Using r2SCAN in VASP, we calculated the work function and density of states near the Fermi level of 11 films that contain palladium, which the table below summarizes. Prior to these calculations, the structures were relaxed with PBE.

```
crystal	crystal structure	film	work function (eV)	DOS within 0.2 eV of the Fermi level (states/eV per atom)
LiPd2Sb(110)	Heusler	4.5 Å	3.927	0.5
CoNi3Pd2(010)	Amm2	5.6 Å	4.705	1.1
PdSi(100)	Pnma	8.4 Å	4.876	0.3
PdIrGe(100)	P4/nmm	7.8 Å	4.919	0.6
NiPdGe(010)	Amm2	22.2 Å	4.671	0.3
PdPb2(101)	I4/mcm	11.3 Å	4.043	0.5
Ni3Pd2(001)	C2/m	10.9 Å	4.706	1.1
AuPd(100)	P4/nmm	4.3 Å	4.951	1.0
NiPd2RuGe2(001)	P-4m2	13.0 Å	4.668	0.9
Ni2Pd2PtSi2Ge(010)	–	12 Å, Pt at the surface	4.939	0.5
Fe2Ni2Pd(100)	–	7 Å, Pd at the surface	4.370	0.8
```

Across these crystals, the density of states near the Fermi level does not follow the work function in any clear way.